### Density of states near the Fermi level and Fermi velocity across a set of crystals that contain titanium

Using ABINIT at the PBE level, we computed the density of states near the Fermi level and Fermi velocity of 6 crystals that contain titanium. The table collects these results. The structures used here were not relaxed with the same method: they had been relaxed with PBEsol beforehand. No calculation is behind the mean atomic mass. The formula of each crystal determines it.

```json
[
  {"crystal": "TiGa3", "structure": "I4/mmm", "DOS within 0.2 eV of the Fermi level (states/eV per atom)": 0.4, "mean Fermi velocity (×10⁵ m/s)": 5.553, "mean atomic mass (u)": 64.3},
  {"crystal": "HfTiCN", "structure": "R3m", "DOS within 0.2 eV of the Fermi level (states/eV per atom)": 0.3, "mean Fermi velocity (×10⁵ m/s)": 6.634, "mean atomic mass (u)": 63.1},
  {"crystal": "TiVGe2", "structure": "P4/mmm", "DOS within 0.2 eV of the Fermi level (states/eV per atom)": 0.8, "mean Fermi velocity (×10⁵ m/s)": 2.472, "mean atomic mass (u)": 61.0},
  {"crystal": "TiRuCN", "structure": "P3m1", "DOS within 0.2 eV of the Fermi level (states/eV per atom)": 0.5, "mean Fermi velocity (×10⁵ m/s)": 2.937, "mean atomic mass (u)": 43.7},
  {"crystal": "TiVSi2", "structure": "P4/mmm", "DOS within 0.2 eV of the Fermi level (states/eV per atom)": 0.7, "mean Fermi velocity (×10⁵ m/s)": 2.829, "mean atomic mass (u)": 38.7},
  {"crystal": "TiVC2", "structure": "P4/mmm", "DOS within 0.2 eV of the Fermi level (states/eV per atom)": 0.4, "mean Fermi velocity (×10⁵ m/s)": 4.480, "mean atomic mass (u)": 30.7}
]
```

Compare the density of states near the Fermi level with the Fermi velocity: where the first is higher, the second is usually lower. Consider TiVC2 0.4 states/eV per atom, TiVSi2 0.7 states/eV per atom, TiVGe2 0.8 states/eV per atom. Only one element changes, down a group, and the density of states near the Fermi level goes up at every step.

No crystal in the table exceeds TiVGe2 in density of states near the Fermi level (0.8 states/eV per atom), and none falls below HfTiCN (0.3 states/eV per atom). The 3 crystals that contain vanadium have a mean density of states near the Fermi level of 0.6 states/eV per atom, the others one of 0.4 states/eV per atom.